The table lists the density, minimum optical phonon frequency and elastic constant C12 of 13 crystals that contain magnesium, all calculated with PET-OMAD-S in UPET 0.3.1.

| crystal | structure | density (g/cm³) | min. optical phonon at Γ (cm⁻¹) | C12 (GPa) |
|---|---|---|---|---|
| Mg2Pd3O8 | P6_3mc | 5.72 | 76 | 132.72 |
| MgInAg2 | Heusler | 8.03 | 80 | 74.56 |
| Mg3Cu3As4 | P-43m | 4.78 | 27 | 61.42 |
| MgIn4CdS8 | F-43m | 4.49 | 51 | 59.90 |
| MgSiSe3 | R-3 | 4.59 | 100 | 52.84 |
| MgBeCdS3 | P3m1 | 3.30 | 43 | 44.67 |
| MgCuSn | half-Heusler | 5.90 | 161 | 44.28 |
| Mg3CdTeS3 | P3m1 | 3.33 | 32 | 42.15 |
| MgAg6Cl8 | Fm-3m | 4.95 | 28 | 36.22 |
| Mg6GaSb | P-6m2 | 3.27 | 87 | 32.07 |
| Mg4PbSe2S3 | I4mm | 4.34 | 22 | 24.71 |
| CaMg10Cd | P6/mmm | 2.15 | -100 | 23.17 |
| SrMg2AsP | P4mm | 3.02 | 83 | 10.41 |

In general, a higher density goes with a higher elastic constant C12 in this table. An exception is MgCuSn against Mg3Cu3As4: MgCuSn has the higher density of the two (5.90 g/cm³ against 4.78 g/cm³), yet its elastic constant C12 of 44.28 GPa is lower than that of Mg3Cu3As4 (61.42 GPa).

Also at odds with the tendency are MgAg6Cl8 and MgIn4CdS8. With 4.95 g/cm³ against 4.49 g/cm³, MgAg6Cl8 has the higher density, while its elastic constant C12 is lower (36.22 GPa compared with 59.90 GPa for MgIn4CdS8). Of all entries, Mg2Pd3O8 shows the highest elastic constant C12 and SrMg2AsP the lowest, with 132.72 GPa and 10.41 GPa respectively. In the table below, a negative frequency denotes an imaginary phonon frequency. Such a value means that the structure is not stable in this form.